In a series of Quantum ESPRESSO calculations with PBEsol, the longitudinal speed of sound, elastic constant C11 and mean nearest-neighbour distance were determined for 11 crystals with the fcc structure, and the table summarizes the outcome.

\begin{tabular}{lrrr}
\hline
crystal & longitudinal speed of sound (km/s) & C11 (GPa) & mean nearest-neighbour distance (Å) \\
\hline
Au & 3.310 & 196.5 & 2.88 \\
Hf & 3.562 & 146.5 & 3.13 \\
Ag & 3.933 & 143.9 & 2.87 \\
Pt & 4.195 & 360.9 & 2.77 \\
Ca & 4.201 & 22.9 & 3.86 \\
Sc & 5.247 & 73.0 & 3.22 \\
Re & 5.542 & 592.1 & 2.74 \\
Ir & 5.601 & 643.5 & 2.71 \\
Ti & 5.867 & 139.2 & 2.87 \\
Rh & 6.507 & 474.7 & 2.67 \\
Tc & 6.846 & 483.0 & 2.71 \\
\hline
\end{tabular}

- The mean nearest-neighbour distance of Ca, 3.86 Å, is the largest in the set, whereas that of Rh, 2.67 Å, is the smallest.
- Crystals with a larger mean nearest-neighbour distance tend to have a lower elastic constant C11, although the trend is not strict.
- Not all crystals follow the trend, as Hf and Ti show. The mean nearest-neighbour distance is larger for Hf (3.13 Å versus 2.87 Å), but the elastic constant C11 of Hf, 146.5 GPa, is higher than that of Ti, 139.2 GPa.